We take 8 chromium-doped crystals and compare their distance to the site's neighbours and change in volume per atom, calculated with r2SCAN+rVV10 using VASP 6.6.1.

```
crystal    crystal structure                      defect  mean distance to neighbours (Å)  change in volume (%)
WMo3Te7Se               P3m1  Cr-doped, cell of 48 atoms                             2.64                 −0.33
NbWSe4                 P-3m1  Cr-doped, cell of 36 atoms                             2.48                 −0.43
TaWMo2Se8              P-6m2  Cr-doped, cell of 36 atoms                             2.46                 −0.53
WTe2                P6_3/mmc  Cr-doped, cell of 24 atoms                             2.65                 −0.61
WMoTeSe3                P3m1  Cr-doped, cell of 24 atoms                             2.47                 −0.82
WSe2                P6_3/mmc  Cr-doped, cell of 24 atoms                             2.46                 −0.87
NbMoSe2S2              P-6m2  Cr-doped, cell of 24 atoms                             2.46                 −0.91
HfS2               CdI2 type  Cr-doped, cell of 27 atoms                             2.45                 −3.07
```

On the whole, the crystals with a larger distance to the site's neighbours are also the ones with a larger change in volume per atom. The trend fails for Cr-doped WTe2 and Cr-doped NbWSe4. Cr-doped WTe2 leads in distance to the site's neighbours, 2.65 Å to 2.48 Å, and yet its change in volume per atom of −0.61 % is smaller than the −0.43 % of Cr-doped NbWSe4. For the 3 crystals that contain tellurium, the mean distance to the site's neighbours comes to 2.59 Å. The others average 2.46 Å. Cr-doped WTe2 has the largest distance to the site's neighbours in the table, 2.65 Å, while Cr-doped HfS2 has the smallest, 2.45 Å.